### Minimum optical phonon frequency, maximum zone-centre phonon frequency without LO shift and mean nearest-neighbour distance across crystals of space group Cmmm that contain oxygen

Here we give the minimum optical phonon frequency, maximum zone-centre phonon frequency without LO shift and mean nearest-neighbour distance for 8 crystals of space group Cmmm that contain oxygen. These are calculated values, obtained with PBEsol in VASP.

| crystal | min. optical phonon at Γ (cm⁻¹) | max. phonon at Γ, no LO shift (cm⁻¹) | mean nearest-neighbour distance (Å) |
|---|---|---|---|
| WSiO4 | 134.63 | 887 | 1.813 |
| ZrSiGe2O8 | -66.99 | 841 | 1.867 |
| InWO4 | 99.15 | 786 | 1.982 |
| NbBiO4 | -172.15 | 733 | 2.035 |
| HgPt3O6 | 71.53 | 677 | 2.032 |
| SrCu2O3 | 107.19 | 620 | 2.011 |
| Mg7ZnO8 | 172.42 | 574 | 2.096 |
| Ca3CdO4 | 108.12 | 468 | 2.362 |

The largest mean nearest-neighbour distance in the table, 2.362 Å, is found for Ca3CdO4. At the other end, WSiO4 has the smallest mean nearest-neighbour distance, 1.813 Å. Crystals with a higher maximum zone-centre phonon frequency without LO shift tend to have a smaller mean nearest-neighbour distance, though not without exceptions. NbBiO4 goes against the trend when set beside SrCu2O3. Its maximum zone-centre phonon frequency without LO shift is higher, 733 cm⁻¹ against 620 cm⁻¹, while its mean nearest-neighbour distance is larger, 2.035 Å against 2.011 Å. A negative value in this table stands for an imaginary phonon frequency. An imaginary frequency means that the structure is not stable in this form.